## Crystals that contain silicon, calculated density of states near the Fermi level and density

The table below lists the density of states near the Fermi level and density of 13 crystals that contain silicon, calculated with r2SCAN+rVV10 in VASP. Some of these crystals exist only on paper, and calculations of this kind do not tell whether they can be made.

| crystal | DOS within 0.2 eV of the Fermi level (states/eV per atom) | density (g/cm³) |
|---|---|---|
| TiSiC2 (P-6m2) | 0.09 | 3.6 |
| Si3GeC4 (Pmm2) | 0.16 | 3.7 |
| SiGe5C2 (P3m1) | 0.26 | 4.8 |
| NiPdRuSi6 (P3m1) | 0.23 | 5.5 |
| Zr3Ni2PdSi3 (P3m1) | 0.49 | 6.2 |
| TaSi2 (fluorite) | 0.62 | 7.2 |
| ZrPd2Si2 (I4/mmm) | 0.49 | 7.6 |
| HfSiC2 (Pmm2) | 0.34 | 7.7 |
| TaNbSi2 (P4/mmm) | 0.58 | 8.1 |
| HfSiSnC (R3m) | 0.51 | 8.2 |
| Ni3Si (Cu3Au type) | 0.54 | 8.2 |
| HfTaSi2 (P4/mmm) | 0.47 | 9.7 |
| Ti3Ir3Si2Ge (P-62m) | 0.58 | 10.6 |

Crystals with a higher density of states near the Fermi level mostly had a higher density as well, though not in every case. The trend did not hold for TaSi2 and HfTaSi2: TaSi2 had the higher density of states near the Fermi level (0.62 states/eV per atom, against 0.47 states/eV per atom for HfTaSi2), but its density, 7.2 g/cm³, was lower than that of HfTaSi2, 9.7 g/cm³. For the 5 crystals that contain carbon, the mean density came to 5.6 g/cm³, compared with 7.9 g/cm³ for the others.